Volume per atom and band gap of crystals of space group P6_3mc that contain selenium

We calculated the volume per atom and band gap of 7 crystals of space group P6_3mc that contain selenium with r2SCAN+D3(BJ), using VASP 6.6.1, and list them in the table.

| crystal | volume per atom (Å³) | band gap (eV) |
|---|---|---|
| BiSeCl | 29.680 | 1.6 |
| HfTeSe | 28.012 | 0.3 |
| GaSe | 24.478 | 1.4 |
| ZrSeS | 24.401 | 1.0 |
| MoTeSe | 22.756 | 0.8 |
| TaSe2 | 22.063 | 0.0 |
| NiSe2 | 18.442 | 0.0 |

- The largest volume per atom belongs to BiSeCl (29.680 Å³) and the smallest to NiSe2 (18.442 Å³).
- On the whole, the band gap is larger where the volume per atom is larger, although the rule is not strict.
- HfTeSe and ZrSeS provide a counterexample. The volume per atom of HfTeSe is larger (28.012 Å³ against 24.401 Å³), but the band gap of HfTeSe is smaller (0.3 eV against 1.0 eV).